A table of longitudinal speed of sound, Young's modulus, Poisson's ratio and band gap for crystals of space group Cmcm

For 16 crystals of space group Cmcm the table gives longitudinal speed of sound, Young's modulus, Poisson's ratio and band gap, each value calculated at the PBE level with the unnamed plane-wave code.

| crystal | longitudinal speed of sound (km/s) | Young's modulus (GPa) | Poisson's ratio | band gap (eV) |
|---|---|---|---|---|
| Mo3B | 6.74 | 300 | 0.316 | 0.000 |
| ZrSi2 | 7.20 | 227 | 0.199 | 0.000 |
| MgGe2O5 | 7.37 | 187 | 0.304 | 2.150 |
| ZnGe2O5 | 6.80 | 167 | 0.333 | 1.231 |
| ZrTiGe | 5.70 | 159 | 0.283 | 0.000 |
| SrLa2O4 | 4.59 | 64 | 0.383 | 2.802 |
| Cu3Se2S | 4.25 | 59 | 0.360 | 0.000 |
| LiTaO3 | 4.25 | 59 | 0.357 | 3.748 |
| Cu2S | 3.85 | 54 | 0.322 | 0.000 |
| InSb | 2.98 | 46 | 0.285 | 0.000 |
| Li2In | 3.74 | 45 | 0.238 | 0.000 |
| TaAgO3 | 3.51 | 35 | 0.405 | 1.775 |
| RbKNiO2 | 3.63 | 33 | 0.286 | 1.010 |
| NaLiH4Cl2O2 | 4.58 | 29 | 0.268 | 5.121 |
| CsYZnTe3 | 2.48 | 24 | 0.272 | 1.421 |
| Ag2S | 2.47 | 23 | 0.352 | 0.867 |

Looking across the table, a higher longitudinal speed of sound tends to come with a higher Young's modulus. An exception is NaLiH4Cl2O2: its longitudinal speed of sound is higher than that of InSb (4.58 km/s against 2.98 km/s), yet its Young's modulus is lower (29 GPa against 46 GPa). With longitudinal speeds of sound of 6.74 km/s and 6.80 km/s, Mo3B and ZnGe2O5 are practically level, while their Young's moduli, 300 GPa and 167 GPa, differ clearly. The 3 crystals that contain germanium have a mean longitudinal speed of sound of 6.62 km/s, while the others average 4.17 km/s. Of all the crystals here, the longitudinal speed of sound is highest for MgGe2O5 (7.37 km/s) and lowest for Ag2S (2.47 km/s). Keep in mind that PBE usually gives band gaps smaller than those measured.